Calculated lattice parameter a and effective electron mass of crystals of space group P4mm that contain oxygen

For 12 crystals of space group P4mm that contain oxygen, the lattice parameter a and effective electron mass were obtained from LDA calculations in CP2K 2026.2 and are collected in the following table.

| crystal | a (Å) | electron mass (mₑ) |
|---|---|---|
| ZnGeO2 | 3.70 | 0.78 |
| MgSn5O6 | 3.80 | 0.35 |
| CdSnO2 | 3.87 | 0.32 |
| GeSnO2 | 3.65 | 0.24 |
| CaZrI2O2 | 3.76 | 0.71 |
| SnPbO3 | 4.01 | 0.28 |
| ZnPbO2 | 3.92 | 0.64 |
| ZnSn3O4 | 3.80 | 0.50 |
| ZnSnO2 | 3.81 | 0.47 |
| PbZrO3 | 4.08 | 0.31 |
| ZnSn5O6 | 3.79 | 0.35 |
| MgGeO3 | 3.44 | 0.25 |

The lattice parameter a ranges from 3.44 Å for MgGeO3 to 4.08 Å for PbZrO3. For the crystals in the table, the lattice parameter a gives no clear indication of the effective electron mass.